We calculated transverse speed of sound and longitudinal speed of sound for 9 crystals of two elements. The method was PET-OMAD-S, and the program was UPET.

| crystal | transverse speed of sound (km/s) | longitudinal speed of sound (km/s) |
|---|---|---|
| SnC7 (P-43m) | 6.002 | 9.99 |
| RuSi (P2_13) | 3.301 | 6.24 |
| RuAs4 (P-1) | 3.175 | 5.41 |
| SiAs2 (Pa-3) | 3.132 | 5.38 |
| HfAl (Cmcm) | 2.994 | 4.91 |
| PdSi (Pnma) | 2.805 | 5.58 |
| InN (wurtzite) | 2.654 | 5.30 |
| In3Os (P4_2/mnm) | 2.421 | 4.30 |
| TaV2 (cubic Laves) | 2.127 | 4.76 |

As a tendency, a higher longitudinal speed of sound goes with a higher transverse speed of sound. PdSi and SiAs2 go against the tendency. The longitudinal speed of sound is higher for PdSi, at 5.58 km/s against 5.38 km/s. Its transverse speed of sound is still lower, at 2.805 km/s against 3.132 km/s.